### Table of mean nearest-neighbour distance, band gap, formation energy and density for crystals of space group P4mm that contain lead

The following 13 crystals of space group P4mm that contain lead were calculated with PBEsol. The program was VASP. The table shows their mean nearest-neighbour distance, band gap, formation energy and density.

| crystal | mean nearest-neighbour distance (Å) | band gap (eV) | formation energy (eV/atom) | density (g/cm³) |
|---|---|---|---|---|
| Re3Pb | 2.59 | 0.0 | 0.990 | 18.125 |
| TiVCu3Pb3 | 2.71 | 0.0 | 0.305 | 10.531 |
| CaHf2PbO6 | 2.11 | 3.0 | -3.024 | 8.425 |
| Ti2SnPb3O9 | 2.05 | 1.6 | -2.095 | 8.419 |
| Mg2Pb3As3 | 2.92 | 0.0 | -0.016 | 7.849 |
| BaNb2PbO6 | 2.18 | 0.0 | -2.539 | 7.751 |
| CdSn2Pb2Te5 | 3.07 | 0.0 | -0.154 | 7.640 |
| BeSn2Pb2Te5 | 2.94 | 0.0 | -0.007 | 7.419 |
| CaZrPb2O6 | 2.14 | 1.0 | -2.117 | 7.205 |
| TiPbTeO2 | 2.21 | 0.3 | -1.678 | 7.199 |
| BaZr2PbO6 | 2.19 | 3.1 | -2.978 | 7.137 |
| TiPbSeO2 | 2.16 | 0.9 | -1.843 | 6.979 |
| Sr2TiPbO6 | 2.09 | 0.8 | -2.473 | 6.218 |

Of all entries, Re3Pb has the highest formation energy (0.990 eV/atom). At the other end stands CaHf2PbO6, with -3.024 eV/atom. The band gap and the formation energy tend to move in opposite directions. Where the band gap is larger, the formation energy is mostly lower.

TiPbSeO2 is an exception. Its band gap is larger than that of BaNb2PbO6 (0.9 eV against 0.0 eV). Yet its formation energy, -1.843 eV/atom, is higher than that of BaNb2PbO6, -2.539 eV/atom. We may divide the table into two groups. The 8 crystals that contain oxygen have a mean formation energy of -2.343 eV/atom. The others have one of 0.224 eV/atom.

These calculations cannot tell us whether every crystal listed can be made. Some are known only on paper.